This table collects the volume per atom and formation energy of 16 crystals of space group P3m1 that contain sulfur. Each value was calculated in VASP 6.6.1 with PBE+D3(BJ).

| crystal | volume per atom (Å³) | formation energy (eV/atom) |
|---|---|---|
| ReWTe2S2 | 20.15 | -0.270 |
| SbPS4 | 20.21 | -0.114 |
| W2Sn2SeS7 | 19.88 | -0.449 |
| Ta2W2Se3S5 | 18.99 | -0.909 |
| ZrHf2TeS5 | 22.63 | -1.532 |
| NbReSe2S2 | 18.93 | -0.645 |
| VSnS4 | 19.84 | -0.647 |
| V4Te3Se2S3 | 19.59 | -0.622 |
| TiSn3SeS7 | 22.03 | -0.694 |
| Ta3NbSe4S4 | 20.11 | -0.978 |
| KGaSeS | 28.49 | -0.202 |
| PtGeSe2S2 | 20.11 | -0.297 |
| Zr2WMoS8 | 19.35 | -1.133 |
| Hf3TiSe5S3 | 22.33 | -1.408 |
| Nb2Mo2SeS7 | 18.26 | -1.023 |
| Ta3WSeS7 | 18.82 | -1.048 |

Of all entries, SbPS4 shows the highest formation energy and ZrHf2TeS5 the lowest, with values of -0.114 eV/atom and -1.532 eV/atom. The values in the table reveal no clear connection between volume per atom and formation energy.